**Minimum optical phonon frequency, transverse speed of sound, Poisson's ratio and shear modulus of crystals that contain tantalum**

PBEsol calculations in the unnamed plane-wave code gave the minimum optical phonon frequency, transverse speed of sound, Poisson's ratio and shear modulus listed here for 9 crystals that contain tantalum.

```
crystal            min. optical phonon at Γ (cm⁻¹)  transverse speed of sound (km/s)  Poisson's ratio  shear modulus (GPa)
ZrTaCo4Si4 (Cmmm)                            103.1                               3.8            0.267                  119
Ba2TaGaO6 (Fm-3m)                            125.8                               3.4            0.272                   91
HfTi2TaN4 (Pmm2)                             144.7                               3.9            0.273                  161
Ta6CN2 (P-31m)                               122.8                               3.0            0.290                  146
HfTaNb2C4 (I-4m2)                            147.6                               4.5            0.209                  223
TaMoCN (Pmm2)                                197.3                               4.6            0.215                  255
TaWMo2N2 (P4mm)                               96.2                               3.5            0.287                  167
HfTaWC3 (Imm2)                                93.0                               3.9            0.230                  216
ZrTa2MoSi2 (Fmm2)                            112.8                               3.2            0.273                  110
```

- Of all entries, Ta6CN2 has the highest Poisson's ratio (0.290) and HfTaNb2C4 the lowest Poisson's ratio (0.209).
- On the whole, the Poisson's ratio is lower where the transverse speed of sound is higher.
- Not all crystals follow this. HfTi2TaN4 has a higher transverse speed of sound than ZrTaCo4Si4 (3.9 km/s against 3.8 km/s) but a higher Poisson's ratio (0.273 against 0.267).
- The 4 crystals that contain carbon have a mean Poisson's ratio of 0.236, the others one of 0.274.